# Crystals that contain carbon: volume per atom and shear modulus

This page collects volume per atom and shear modulus for 10 crystals that contain carbon. All values come from SevenNet-0 calculations in SevenNet.

| crystal | structure | volume per atom (Å³) | shear modulus (GPa) |
|---|---|---|---|
| CuSeCN | P6_3mc | 19.8 | 8.13 |
| TaNbC2 | Fd-3m | 11.3 | 133.58 |
| Ta5CrSi3C3 | Cm | 13.6 | 62.81 |
| W5MoSi3C3 | P31m | 12.8 | 74.01 |
| Si7C3 | Imm2 | 13.5 | 54.51 |
| Zr2HfCN2 | P-3m1 | 12.4 | 110.70 |
| Nb2W2C3 | I4/mmm | 12.3 | 76.78 |
| Hf4NbC5 | R-3m | 12.3 | 146.79 |
| Zr2TaC | P6_3/mmc | 17.1 | 25.88 |
| ZrC | rock salt | 13.2 | 152.29 |

CuSeCN shows the largest volume per atom in the table, at 19.8 Å³, while TaNbC2 has the smallest, at 11.3 Å³. Crystals with a larger volume per atom mostly have a lower shear modulus. Compare ZrC with Nb2W2C3: ZrC has the larger volume per atom, 13.2 Å³ against 12.3 Å³, while its shear modulus of 152.29 GPa is higher than the 76.78 GPa of Nb2W2C3.